## Effective electron masses of crystals of space group R-3m, calculated values

Below are 12 crystals of space group R-3m with their effective electron masses. The values were calculated with LDA, using CP2K. Before these calculations, the structures were relaxed with r2SCAN, a different method. The mean atomic mass is not an output of the calculations but is fixed by the formula.

| crystal | mean atomic mass (u) | electron mass (mₑ) |
|---|---|---|
| CaZnO2 | 34.36 | 0.32 |
| Sc5Al3N8 | 26.11 | 0.31 |
| Cs3K2AgSb2 | 103.54 | 0.16 |
| ScGaCu2O4 | 38.22 | 0.46 |
| Zn2AlIn3O8 | 45.01 | 0.21 |
| Sc3Zn2AlO8 | 30.04 | 0.37 |
| MgZn4O5 | 36.58 | 0.22 |
| LaGe2BiO6 | 58.91 | 0.59 |
| Zn2AlGa3O8 | 35.35 | 0.27 |
| MgZnO2 | 30.42 | 0.27 |
| Al2CdSO3 | 35.20 | 0.25 |
| Cs4GeSnCl12 | 63.80 | 0.60 |

Cs4GeSnCl12 has the largest effective electron mass in the table (0.60 mₑ). The smallest effective electron mass belongs to Cs3K2AgSb2 (0.16 mₑ). In this table the mean atomic mass and the effective electron mass show no clear relation.

Some of these crystals exist only on paper, and calculations like these do not tell whether all of them can be made.